The following table reports calculated values of the lattice parameter b and lattice parameter a for 8 crystals of space group Immm that contain selenium, obtained at the PET-OMAD-S level in UPET. Mean atomic masses are included for reference and follow from the formulas rather than from any calculation.

```
crystal	b (Å)	a (Å)	mean atomic mass (u)
MgCd2Se3	5.58	3.95	81.01
Ge3TeSe2	5.70	4.01	83.91
Rb6Te2Se	8.29	5.85	94.11
Cd3TeSe2	5.78	4.06	103.80
BiSbSe3	5.86	4.06	113.53
ZnPb2TeSe2	5.96	4.13	127.55
CdPb2TeSe2	6.05	4.28	135.39
HgPb2TeSe2	6.00	4.32	150.09
```

Of the crystals in the table, Rb6Te2Se has the largest lattice parameter b, at 8.29 Å, while MgCd2Se3 has the smallest, at 5.58 Å. In most of these crystals a larger lattice parameter a is matched by a larger lattice parameter b, although this holds as a tendency rather than a rule. One pair that goes against it is HgPb2TeSe2 and CdPb2TeSe2. Although HgPb2TeSe2 has the larger lattice parameter a, 4.32 Å compared with 4.28 Å, its lattice parameter b of 6.00 Å is smaller than the 6.05 Å of CdPb2TeSe2.